Worked example: volume per atom and formation energy of crystals of three elements

The table below lists the calculated volume per atom and formation energy of 16 crystals of three elements, obtained with MACE-MPA-0 in MACE.

\begin{tabular}{lrrr}
\hline
crystal & structure & volume per atom (Å³) & formation energy (eV/atom) \\
\hline
BaAgAs & P6\_3/mmc & 28.3 & -0.796 \\
Mg3ZnSe4 & P-6m2 & 24.7 & -1.036 \\
KLaSi4 & Pmmm & 22.5 & -0.210 \\
FeTeS & P2\_1/c & 16.5 & -0.090 \\
La3LuO6 & Pm & 16.1 & -3.612 \\
TiNbPd14 & Cmmm & 15.4 & -0.319 \\
ZrWSi4 & F222 & 14.9 & -0.335 \\
Si3Pb3N8 & P-6 & 14.4 & 0.027 \\
CaTiO3 & P4mm & 13.1 & -3.257 \\
V6FeGe & Pm-3 & 12.7 & -0.235 \\
Co3NiRu3 & R3m & 12.5 & 0.170 \\
CuPtO2 & Pmna & 12.0 & -0.621 \\
TaNbN2 & Pm & 11.4 & -1.003 \\
MnFe2Ni9 & Cmmm & 11.3 & -0.105 \\
Ta2MoN3 & P3 & 11.1 & -0.793 \\
HfSi2N4 & Cc & 10.9 & -1.148 \\
\hline
\end{tabular}

At the top of the range stands BaAgAs, with a volume per atom of 28.3 Å³. At the bottom stands HfSi2N4, with 10.9 Å³. Comparing volume per atom with formation energy row by row, no consistent pattern appears. Among the crystals, 4 contain nitrogen. Their mean volume per atom is 11.9 Å³, while that of the others is 16.7 Å³.